The table below lists band gaps for 12 crystals that contain gallium, calculated with PW91 in Quantum ESPRESSO 7.5. These calculations start from structures relaxed earlier with PBEsol. The mean atomic mass column comes from the formulas, not from the calculations.

```
crystal     structure  mean atomic mass (u)  band gap (eV)
GaInN2           P3m1                    53           0.38
AlGaInSb3        P3m1                    96           0.00
AlGa5As6         P3m1                    69           0.48
GaAlP2         Pmc2_1                    40           1.43
ScAlGaN3         P3m1                    31           1.38
Ga2InSb3           Cm                   103           0.00
Ga4InSb3P2        R3m                    82           0.00
Y3Sc2GaN6        P3m1                    43           0.33
GaInSb2          P3m1                   107           0.00
MgAlGaO4          R3m                    26           3.05
GaN         rock salt                    42           0.56
Ta2Ga3           P4/m                   114           0.00
```

Taking the 5 crystals that contain aluminium separately, their mean band gap comes to 1.27 eV, while the others average 0.18 eV. There is a tendency for the band gap to go down as the mean atomic mass goes up, with some exceptions. The tendency does not hold for AlGa5As6 and Y3Sc2GaN6. Although AlGa5As6 has the higher mean atomic mass, 69 u compared with 43 u, its band gap of 0.48 eV is larger than the 0.33 eV of Y3Sc2GaN6. Some of these crystals exist only on paper, and calculations of this kind cannot show whether all of them can be made.